For 7 hydrogen interstitials, we calculated the maximum gap near the Fermi level and maximum shift of a host atom with PBEsol, using VASP, and the results are collected in the table below.

```
crystal     crystal structure                                                                       defect  max. gap near the Fermi level (eV)  max. shift of a host atom (Å)
ZnO                 rock salt                                             H interstitial, cell of 33 atoms                               0.572                            0.2
GaN               zinc blende                                             H interstitial, cell of 33 atoms                               1.692                            0.2
MgCdS2                  I-42d                                             H interstitial, cell of 33 atoms                               1.871                            0.3
ScAl3N4                 Pm-3m                                             H interstitial, cell of 33 atoms                               1.957                            0.2
BaSrTi2O6                I4mm                                             H interstitial, cell of 31 atoms                               1.976                            0.3
Cs2LiInCl6              Fm-3m                                             H interstitial, cell of 31 atoms                               2.364                            0.5
BN                     Cmc2_1  H interstitial, +1.6% biaxial strain in the (11-20) plane, cell of 33 atoms                               2.904                            0.4
```

The maximum shift of a host atom and the maximum gap near the Fermi level largely move together, so a larger maximum shift of a host atom mostly comes with a larger maximum gap near the Fermi level. Compare the H interstitial in MgCdS2 with the H interstitial in ScAl3N4. The maximum shift of a host atom is larger for the H interstitial in MgCdS2 (0.3 Å against 0.2 Å), but the maximum gap near the Fermi level of the H interstitial in MgCdS2 is smaller (1.871 eV against 1.957 eV).